# Formation energy and mean nearest-neighbour distance across crystals of space group P3m1 that contain nitrogen

This entry covers 9 crystals of space group P3m1 that contain nitrogen. Their formation energy and mean nearest-neighbour distance come from rVV10 calculations run in VASP.

```
crystal    formation energy (eV/atom)  mean nearest-neighbour distance (Å)
B2PN                            -0.27                                1.709
Al2PN                           -0.76                                2.044
Ga2PN                           -0.20                                2.104
AlGaSbN                         -0.09                                2.135
TaNbN                           -0.79                                2.202
ZrNb2VN4                        -1.18                                2.204
ZrNb2WN4                        -0.95                                2.216
ZrTaNb2N4                       -1.24                                2.243
ZrHfNb2N4                       -1.40                                2.255
```

ZrHfNb2N4 has the largest mean nearest-neighbour distance in the table, at 2.255 Å, and B2PN the smallest, at 1.709 Å. Crystals with a larger mean nearest-neighbour distance mostly have a lower formation energy. AlGaSbN does not fit this tendency. Its mean nearest-neighbour distance is larger than that of B2PN (2.135 Å against 1.709 Å), yet its formation energy is higher (-0.09 eV/atom against -0.27 eV/atom). In the series B2PN 1.709 Å, Al2PN 2.044 Å, Ga2PN 2.104 Å, only one element changes, moving down its group, and the mean nearest-neighbour distance goes up at every step.